## Computed maximum gap near the Fermi level, maximum atomic spin moment and defect formation energy for point defects in crystals that contain strontium

Using VASP 6.6.1, I obtained the maximum gap near the Fermi level, maximum atomic spin moment and defect formation energy of 7 point defects in crystals that contain strontium at the PBE level. These calculated values are listed in the table.

```
crystal,crystal structure,defect,max. gap near the Fermi level (eV),max. spin moment of an atom (μB),defect formation energy (eV)
SrTiO3,cubic perovskite,"Sr vacancy, cell of 34 atoms",1.8,0.1,8.3
Sr2SnS4,Ama2,"Sr vacancy (6-fold site), cell of 27 atoms",1.9,0.3,6.9
Sr2HfTiO6,I4/m,"Hf vacancy, cell of 39 atoms",2.6,0.3,15.7
SrHfO3,cubic perovskite,"O interstitial, cell of 41 atoms",2.9,0.8,2.1
Sr3LiSbO6,R-3c,"Li-on-Sr antisite, cell of 44 atoms",3.1,0.1,4.1
SrWO4,I4_1/a,"Sr vacancy, cell of 23 atoms",4.4,0.2,10.9
BaSrF4,Pmn2_1,"Sr vacancy, cell of 23 atoms",7.0,0.2,12.6
```

The calculated maximum gap near the Fermi level is smallest for the Sr vacancy in SrTiO3, with 1.8 eV, and largest for the Sr vacancy in BaSrF4, with 7.0 eV. Knowing the defect formation energy of a crystal here gives no clear indication of its maximum gap near the Fermi level. The defects considered here carry no charge. Their energies are referenced to the pure elements, with which atoms are exchanged.